Calculated Fermi velocity and density of states near the Fermi level of crystals of three elements

The Fermi velocity and density of states near the Fermi level listed here for 14 crystals of three elements are calculated values. We obtained them with RPBE in Elk 10.4.9. Before these calculations, all structures had been relaxed with PBEsol. The mean atomic mass is included for reference. It follows from the formula and involves no calculation of the crystal.

```json
[
  {"crystal": "AlNiCu2 (Heusler)", "mean atomic mass (u)": 53.19, "mean Fermi velocity (×10⁵ m/s)": 7.9, "DOS within 0.2 eV of the Fermi level (states/eV per atom)": 0.409},
  {"crystal": "BaAlSi (P-6m2)", "mean atomic mass (u)": 64.13, "mean Fermi velocity (×10⁵ m/s)": 4.2, "DOS within 0.2 eV of the Fermi level (states/eV per atom)": 0.549},
  {"crystal": "NiCu2Sn (F-43m)", "mean atomic mass (u)": 76.12, "mean Fermi velocity (×10⁵ m/s)": 8.7, "DOS within 0.2 eV of the Fermi level (states/eV per atom)": 0.369},
  {"crystal": "BaAlGe (P-6m2)", "mean atomic mass (u)": 78.98, "mean Fermi velocity (×10⁵ m/s)": 4.5, "DOS within 0.2 eV of the Fermi level (states/eV per atom)": 0.535},
  {"crystal": "LiInAg2 (Heusler)", "mean atomic mass (u)": 84.38, "mean Fermi velocity (×10⁵ m/s)": 12.7, "DOS within 0.2 eV of the Fermi level (states/eV per atom)": 0.270},
  {"crystal": "AlCu2Au (Heusler)", "mean atomic mass (u)": 87.76, "mean Fermi velocity (×10⁵ m/s)": 12.4, "DOS within 0.2 eV of the Fermi level (states/eV per atom)": 0.261},
  {"crystal": "Cu2PdSn (F-43m)", "mean atomic mass (u)": 88.06, "mean Fermi velocity (×10⁵ m/s)": 10.6, "DOS within 0.2 eV of the Fermi level (states/eV per atom)": 0.309},
  {"crystal": "HfTaC2 (P4/mmm)", "mean atomic mass (u)": 95.87, "mean Fermi velocity (×10⁵ m/s)": 8.1, "DOS within 0.2 eV of the Fermi level (states/eV per atom)": 0.264},
  {"crystal": "CuAuGe2 (P-3m1)", "mean atomic mass (u)": 101.44, "mean Fermi velocity (×10⁵ m/s)": 10.2, "DOS within 0.2 eV of the Fermi level (states/eV per atom)": 0.329},
  {"crystal": "Cu2AuSn (F-43m)", "mean atomic mass (u)": 110.69, "mean Fermi velocity (×10⁵ m/s)": 11.1, "DOS within 0.2 eV of the Fermi level (states/eV per atom)": 0.235},
  {"crystal": "TaNbMo2 (Heusler)", "mean atomic mass (u)": 116.44, "mean Fermi velocity (×10⁵ m/s)": 8.0, "DOS within 0.2 eV of the Fermi level (states/eV per atom)": 0.590},
  {"crystal": "NbWMo2 (Heusler)", "mean atomic mass (u)": 117.16, "mean Fermi velocity (×10⁵ m/s)": 6.9, "DOS within 0.2 eV of the Fermi level (states/eV per atom)": 0.491},
  {"crystal": "In2CuAu (P-3m1)", "mean atomic mass (u)": 122.54, "mean Fermi velocity (×10⁵ m/s)": 10.0, "DOS within 0.2 eV of the Fermi level (states/eV per atom)": 0.430},
  {"crystal": "CuAuSn2 (P-3m1)", "mean atomic mass (u)": 124.48, "mean Fermi velocity (×10⁵ m/s)": 11.4, "DOS within 0.2 eV of the Fermi level (states/eV per atom)": 0.319}
]
```

As a rule, the density of states near the Fermi level is lower where the Fermi velocity is higher. This is a tendency, not a strict law. LiInAg2 and Cu2AuSn go against this tendency. LiInAg2 has the higher Fermi velocity of the two (12.7 ×10⁵ m/s against 11.1 ×10⁵ m/s), yet its density of states near the Fermi level (0.270 states/eV per atom) is higher than that of Cu2AuSn (0.235 states/eV per atom). If you separate the 8 crystals that contain copper from the others, their mean density of states near the Fermi level is 0.333 states/eV per atom, against 0.450 states/eV per atom for the remainder.